Below you will find 8 crystals of the WC type that contain lead. Their volume per atom and lattice parameter c were calculated with PBEsol, and GPAW 26.7.0 was the program used.

```json
[
  {"crystal": "CdPb", "volume per atom (Å³)": 26.10, "c (Å)": 5.2769},
  {"crystal": "LiPb", "volume per atom (Å³)": 22.94, "c (Å)": 4.5980},
  {"crystal": "PbAs", "volume per atom (Å³)": 24.31, "c (Å)": 5.2598},
  {"crystal": "PbBi", "volume per atom (Å³)": 30.01, "c (Å)": 5.9555},
  {"crystal": "ZnPb", "volume per atom (Å³)": 23.61, "c (Å)": 4.3337},
  {"crystal": "PbSb", "volume per atom (Å³)": 27.94, "c (Å)": 5.8002},
  {"crystal": "HgPb", "volume per atom (Å³)": 26.71, "c (Å)": 5.2666},
  {"crystal": "MgPb", "volume per atom (Å³)": 25.83, "c (Å)": 5.1199}
]
```

- Next, compare volume per atom and lattice parameter c. In this table, a larger volume per atom usually goes along with a larger lattice parameter c.
- Exceptions do occur, such as ZnPb compared with LiPb. With 23.61 Å³ against 22.94 Å³, ZnPb has the larger volume per atom, but its lattice parameter c (4.3337 Å) is smaller than that of LiPb (4.5980 Å).
- Here is a series in which only one element moves down its group: ZnPb 23.61 Å³, CdPb 26.10 Å³, HgPb 26.71 Å³. The volume per atom grows with each step.
- Looking down the column, PbBi has the largest volume per atom in the table (30.01 Å³), while LiPb has the smallest (22.94 Å³).